Table of elastic constant C33 and estimated Vickers hardness for crystals of two elements

The table lists elastic constant C33 and estimated Vickers hardness for 20 crystals of two elements, all calculated at the GFN1-xTB level with tblite 0.8.0.

```
crystal  structure  C33 (GPa)  estimated Vickers hardness (GPa)
SiSn4         R-3m      85.32                              1.06
SiSn5        P-3m1     100.37                              2.35
Si3Sn7         R3m     100.96                              3.04
Si5Sn3       P-4m2     101.99                              4.23
GeSn         P-3m1     111.61                              1.95
Si2Sn     I4_1/amd     113.32                              4.74
SiSn        P6_3mc     114.77                              3.05
SiSn         P-3m1     118.67                              2.35
Si7Sn        P-4m2     122.35                              5.83
Si7Sn        I-42m     125.09                              6.11
SiGe7         P3m1     127.21                              5.15
Si9Sn          I-4     128.81                              6.56
Si2Sn         P3m1     135.06                              4.57
Ge3C         P-4m2     152.01                              7.04
Si9Sn          R3m     155.54                              5.87
Ge7C5           R3     288.91                             11.05
SiC2          P3m1     621.17                             23.51
SiC3         P-4m2     646.88                             33.48
SiC4          R-3m     830.71                             36.82
SiC5         P-3m1     894.41                             41.48
```

Crystals with a higher estimated Vickers hardness mostly have a higher elastic constant C33 as well, though not in every case. Compare Si5Sn3 with SiSn (P-3m1). The estimated Vickers hardness of Si5Sn3 is 4.23 GPa, that of SiSn (P-3m1) 2.35 GPa, and yet the elastic constant C33 of Si5Sn3 (101.99 GPa) is lower than that of SiSn (P-3m1) (118.67 GPa).

The estimated Vickers hardness ranges from 1.06 GPa for SiSn4 to 41.48 GPa for SiC5. Mean estimated Vickers hardness: 25.56 GPa for the 6 crystals that contain carbon, 4.06 GPa for all others.